**Table of Young's modulus and lattice parameter c for crystals of space group P4mm that contain tungsten**

Young's modulus and lattice parameter c, calculated with PBEsol in VASP, for 8 crystals of space group P4mm that contain tungsten. Values are below.

| crystal | Young's modulus (GPa) | c (Å) |
|---|---|---|
| NbReW2 | 362 | 6.346 |
| NbW2Mo | 320 | 6.359 |
| TaNbW2 | 275 | 6.473 |
| TiCr2WC2 | 426 | 7.005 |
| Nb2W2CN | 446 | 7.730 |
| Ti2TaWN2 | 296 | 7.750 |
| W2Si3Ge | 433 | 7.916 |
| TaNb2Ru2W | 224 | 9.437 |

Nb2W2CN has the highest Young's modulus in the table, 446 GPa. TaNb2Ru2W has the lowest, 224 GPa. Young's modulus and lattice parameter c do not follow each other here in any clear way.